**Crystals of three elements and their calculated volume per atom, minimum optical phonon frequency and maximum zone-centre phonon frequency without LO shift**

For 10 crystals of three elements, I calculated the volume per atom, minimum optical phonon frequency and maximum zone-centre phonon frequency without LO shift with SevenNet-l3i5, using SevenNet. The values are collected below.

```
crystal    structure  volume per atom (Å³)  min. optical phonon at Γ (cm⁻¹)  max. phonon at Γ, no LO shift (cm⁻¹)
NbAlO2          R-3m                10.137                          −310.55                                 796.1
WMoN2            P-6                10.951                          −123.23                                 684.8
TiC2O6          C222                11.419                           −85.72                                1261.0
AlIn3O6           Pm                12.763                            56.03                                 707.0
CuScO2           R3m                12.972                           101.69                                 561.2
ZrNi4Pd        F-43m                13.071                           109.65                                 350.8
Al3Cu3Pt2      P-6m2                15.063                           −56.90                                 363.7
AlPd2Ge         C222                15.730                           −67.98                                 333.2
CoCuSn8         C222                23.746                            35.30                                 152.5
Pb2SeS          Pmmn                28.591                           −26.00                                 170.5
```

There is a general tendency for the volume per atom to be smaller in crystals whose maximum zone-centre phonon frequency without LO shift is higher, with some departures. This does not hold for TiC2O6 and NbAlO2. Although the maximum zone-centre phonon frequency without LO shift of TiC2O6 is higher (1261.0 cm⁻¹ compared with 796.1 cm⁻¹), its volume per atom is larger (11.419 Å³ compared with 10.137 Å³).

The negative frequencies in this table are imaginary frequencies written in the usual way, and they show that the structure is unstable in this particular form.